The values in this table come from PBEsol calculations in VASP 6.6.1 and cover the volume per atom, band gap, density and formation energy of 10 crystals that contain selenium.

```
crystal,structure,volume per atom (Å³),band gap (eV),density (g/cm³),formation energy (eV/atom)
Al2Se3,P6_1,24.20,2.15,3.99,-0.8125
CaIn2Se4,I-4,28.01,1.46,4.96,-0.8624
BaTiSe3,Amm2,25.26,0.00,5.55,-1.4438
InSe,I4/mcm,26.46,0.00,6.08,-0.4132
HfSn3Se8,Cmmm,25.20,0.00,6.41,-0.3533
AlAuSe2,P3m1,24.71,0.00,6.41,-0.2885
Ba2NiWSe6,Fm-3m,23.89,0.00,6.89,-0.8167
TiVW2Se8,Cmm2,21.09,0.00,7.21,-0.4568
BiTeSe,C2/m,31.32,0.00,7.34,-0.2084
PtSe,NiAs type,18.31,0.00,12.43,-0.0742
```

Al2Se3 marks the lower end of the density values with 3.99 g/cm³, and PtSe the upper end with 12.43 g/cm³. Ranking the crystals by band gap and by density gives broadly opposite orders, with a larger band gap usually meaning a lower density.